The table lists minimum direct gaps for 6 crystals that contain tungsten, calculated with LDA in ABINIT. All crystal structures had first been relaxed with r2SCAN. The column of mean atomic mass follows directly from each formula.

```
crystal	structure	mean atomic mass (u)	minimum direct gap (eV)
CaWSe4	I4_1/a	89.97	0.47
Li2W2O7	P-1	44.87	3.59
WSiSn2O8	R3m	48.11	2.16
CaWS4	I4_1/a	58.69	0.88
CaWO4	I4_1/a	47.99	4.00
WSnO5	Pm	54.65	0.89
```

By and large, the crystals with the higher mean atomic mass are those with the smaller minimum direct gap. Compare CaWO4 with Li2W2O7. With 47.99 u, CaWO4 has the higher mean atomic mass (against 44.87 u), yet its minimum direct gap of 4.00 eV is larger than the 3.59 eV of Li2W2O7. Of all entries, CaWO4 has the largest minimum direct gap (4.00 eV) and CaWSe4 the smallest (0.47 eV).